Listed below are 6 crystals of space group Pmn2_1 that contain arsenic together with their minimum direct gap and lattice parameter b. The values come from SCAN calculations performed in VASP.

\begin{tabular}{lrr}
\hline
crystal & minimum direct gap (eV) & b (Å) \\
\hline
Al2SbAs & 1.11 & 8.39 \\
AlInAsP & 1.70 & 8.15 \\
InBAsP & 0.48 & 7.60 \\
In2AsP & 0.44 & 7.29 \\
Al2AsP & 2.02 & 6.80 \\
Ga2AsP & 1.14 & 6.78 \\
\hline
\end{tabular}

- Within this table, knowing the lattice parameter b of a crystal gives little indication of its minimum direct gap.
- Going down the group, the lattice parameter b rises at some steps and falls at others (Al2AsP 6.80 Å, Ga2AsP 6.78 Å, In2AsP 7.29 Å).
- Splitting the table by whether the crystals contain aluminium gives mean lattice parameters b of 7.78 Å for those 3 and 7.22 Å for the rest.